## Effective hole mass and mean nearest-neighbour distance of crystals of space group P2_1/m

We calculated effective hole mass and mean nearest-neighbour distance for 10 crystals of space group P2_1/m with rev-vdW-DF2, using Quantum ESPRESSO. The table gives the results. The mean atomic mass is not a calculated result but follows from the formula.

\begin{tabular}{lrrr}
\hline
crystal & hole mass (mₑ) & mean nearest-neighbour distance (Å) & mean atomic mass (u) \\
\hline
MoO3 & 1.74 & 1.77 & 36.0 \\
TlGeF3 & 1.28 & 2.07 & 66.8 \\
SrSnO2 & 3.33 & 2.16 & 59.6 \\
HfS3 & 0.66 & 2.35 & 68.7 \\
Ge2SeS & 0.48 & 2.49 & 64.1 \\
Ge4TeSe3 & 0.39 & 2.59 & 81.9 \\
Ge4Te2SeS & 0.14 & 2.67 & 82.1 \\
Ge2TeSe & 0.31 & 2.68 & 88.0 \\
Sn2SeS & 0.40 & 2.70 & 87.1 \\
GeBiSbTe4 & 0.07 & 2.99 & 130.5 \\
\hline
\end{tabular}

Where the mean atomic mass is higher, the mean nearest-neighbour distance is mostly larger as well. The trend does not hold for TlGeF3 and SrSnO2. With 66.8 u against 59.6 u, the mean atomic mass of TlGeF3 is higher, while its mean nearest-neighbour distance, 2.07 Å against 2.16 Å, is smaller. GeBiSbTe4 has the largest mean nearest-neighbour distance in the table, 2.99 Å. The smallest mean nearest-neighbour distance, 1.77 Å, belongs to MoO3.